### Minimum direct gap and ionisation energy for films with (001) faces

We calculated the minimum direct gap and ionisation energy of 20 films with (001) faces. The method was HSE06@PBE, and the program was GPAW. The results are in the table. Before these calculations, the structures were relaxed with PBEsol.

```
crystal	crystal structure	film	minimum direct gap (eV)	ionisation energy (eV)
RuP4(001)	P-1	18.6 Å	1.18	5.496
PbSe(001)	rock salt	12.2 Å	1.25	4.641
LiMgN(001)	Pnma	12.5 Å	1.54	3.645
Ta3N5(001)	Cmcm	5.1 Å	1.89	5.792
BaZrS3(001)	Pnma	3.5 Å	1.90	5.307
InS(001)	Pnnm	3.9 Å	2.22	5.929
GeO2(001)	–	7 Å, Ge at the surface	2.27	8.442
AlGaInN3(001)	P2_1	9.8 Å	2.81	6.952
Ca3Mo3S4O8(001)	–	8 Å, S at the surface	2.90	7.108
KNa2SbS4(001)	I-42m	11.7 Å	3.32	6.861
ZrSO(001)	P2_13	8.5 Å	3.44	5.524
Ba2ZrO4(001)	I4/mmm	13.4 Å	4.34	5.000
LiI(001)	–	15 Å, Li at the surface	5.24	6.555
ZrGeO4(001)	I4_1/a	5.3 Å	5.70	8.716
YNbO4(001)	P2/c	7.9 Å	5.71	8.392
SiO2(001)	P4_12_12	21.1 Å	5.78	9.474
LuNbO4(001)	P2/c	5.2 Å	5.98	8.573
ZrO2(001)	P4_2/mnm	6.5 Å	5.99	7.708
Na2SO4(001)	Fddd	6.2 Å	6.50	8.384
RbF(001)	rock salt	8.4 Å	6.86	7.477
```

Minimum direct gap and ionisation energy tended to rise together. A larger minimum direct gap usually came with a higher ionisation energy. LiI(001) went against this. Its minimum direct gap was larger than that of GeO2(001) (5.24 eV against 2.27 eV). Yet its ionisation energy was lower: 6.555 eV against 8.442 eV.